### Calculated elastic constant C33, Poisson's ratio and elastic constant C44 of crystals that contain sulfur

We calculated the elastic constant C33, Poisson's ratio and elastic constant C44 of 9 crystals that contain sulfur. The method was PET-OMat-S, and the program was UPET.

```
crystal,C33 (GPa),Poisson's ratio,C44 (GPa)
BaMoS3 (P6_3/mmc),126.1,0.3456,9
Zn2Cd4Se3S3 (P3m1),96.6,0.3378,16
Ni6SiS2 (I4mm),235.9,0.3198,68
LaFeSO2 (P4/mmm),216.7,0.3059,30
Zn5CdSeS5 (P3m1),123.7,0.3001,25
Pb4TeSe2S (P4/mmm),104.1,0.2946,10
Li2Cr3SO8 (R-3m),267.8,0.2664,72
Co3Ge2S2 (R-3m),210.2,0.2517,71
Na6SeS2 (I4/mmm),46.2,0.2479,14
```

The elastic constant C33 is highest for Li2Cr3SO8 (267.8 GPa) and lowest for Na6SeS2 (46.2 GPa). As a rule, the elastic constant C44 is higher where the elastic constant C33 is higher. The rule does not always hold. Compare BaMoS3 and Zn2Cd4Se3S3: elastic constant C33 126.1 GPa and 96.6 GPa, elastic constant C44 9 GPa and 16 GPa. Here the crystal with the higher elastic constant C33 has the lower elastic constant C44, against the trend. The elastic constant C33 averages 92.7 GPa over the 4 crystals that contain selenium. Over the other crystals it averages 211.3 GPa.